We ran GFN1-xTB calculations in tblite for 8 crystals of two elements, and the table gives their transverse speed of sound, elastic constant C44 and elastic constant C12.

| crystal | transverse speed of sound (km/s) | C44 (GPa) | C12 (GPa) |
|---|---|---|---|
| SiC4 (R-3m) | 8.606 | 214.3 | 125.3 |
| GeC7 (P-43m) | 7.846 | 317.7 | 228.0 |
| VC (rock salt) | 4.398 | 98.1 | 116.6 |
| BAs (rock salt) | 3.644 | 70.9 | 92.3 |
| TiRh7 (Fm-3m) | 3.042 | 123.5 | 127.7 |
| Ge11Pb (P3m1) | 2.146 | 23.1 | 50.5 |
| SiSn2 (P3m1) | 1.930 | 17.9 | 53.9 |
| CuBr (zinc blende) | 1.553 | 16.9 | 46.5 |

In most pairs, the crystal with the higher transverse speed of sound also has the higher elastic constant C44. Compare SiC4 with GeC7. With 8.606 km/s, SiC4 has a higher transverse speed of sound than GeC7 (7.846 km/s), and still its elastic constant C44 of 214.3 GPa is lower than that of GeC7, which is 317.7 GPa. Of the crystals in the table, 3 contain carbon. Their mean transverse speed of sound is 6.950 km/s, and that of the others is 2.463 km/s.